### Crystals of space group R-3m: minimum direct gap, density and mean nearest-neighbour distance

The table lists minimum direct gap, density and mean nearest-neighbour distance for 8 crystals of space group R-3m, calculated with AM05 in VASP. The mean atomic mass is fixed by the formula and is not a result of the runs.

```
crystal   minimum direct gap (eV)  density (g/cm³)  mean atomic mass (u)  mean nearest-neighbour distance (Å)
Sc3GaN4                     1.475             5.04                    33                               2.1974
ZrSn3S8                     0.730             4.14                    59                               2.5731
Pb7Se3S4                    0.266             7.99                   130                               2.9870
B                           1.669             2.51                    11                               1.7215
Y2In3N5                     1.350             7.44                    59                               2.3631
Pb2SeS                      0.292             7.99                   131                               2.9921
Sc3InN4                     1.573             5.50                    38                               2.2460
NaInO2                      2.129             5.61                    42                               2.2716
```

The minimum direct gap of NaInO2, 2.129 eV, is the largest in the table. That of Pb7Se3S4, 0.266 eV, is the smallest. Minimum direct gap tends to be smaller where mean nearest-neighbour distance is larger. Compare NaInO2 and Sc3GaN4. NaInO2 has a larger mean nearest-neighbour distance (2.2716 Å vs 2.1974 Å), but its minimum direct gap is larger: 2.129 eV vs 1.475 eV. Minimum direct gap averages 0.429 eV over the 3 crystals that contain sulfur and 1.639 eV over the remaining ones.